# Lattice parameter a and band gap of crystals with the half-Heusler structure

Each row of the table belongs to one of 6 crystals with the half-Heusler structure and gives lattice parameter a and band gap, calculated with r2SCAN-L in VASP.

<table>
<tr><th>crystal</th><th>a (Å)</th><th>band gap (eV)</th></tr>
<tr><td>NbGaPt</td><td>6.0493</td><td>0.6</td></tr>
<tr><td>TiGaAu</td><td>6.0739</td><td>0.6</td></tr>
<tr><td>ZrPtGe</td><td>6.1936</td><td>1.2</td></tr>
<tr><td>HfGaAu</td><td>6.2335</td><td>0.6</td></tr>
<tr><td>NbInPt</td><td>6.2662</td><td>0.5</td></tr>
<tr><td>ZrGaAu</td><td>6.2813</td><td>0.7</td></tr>
</table>

No clear link between the band gap and the lattice parameter a can be seen here. Looking at the band gap alone, the range runs from 0.5 eV for NbInPt to 1.2 eV for ZrPtGe. In the series TiGaAu 0.6 eV, ZrGaAu 0.7 eV, HfGaAu 0.6 eV, one element is replaced by the next one down its group each time, and the band gap does not change in one direction throughout.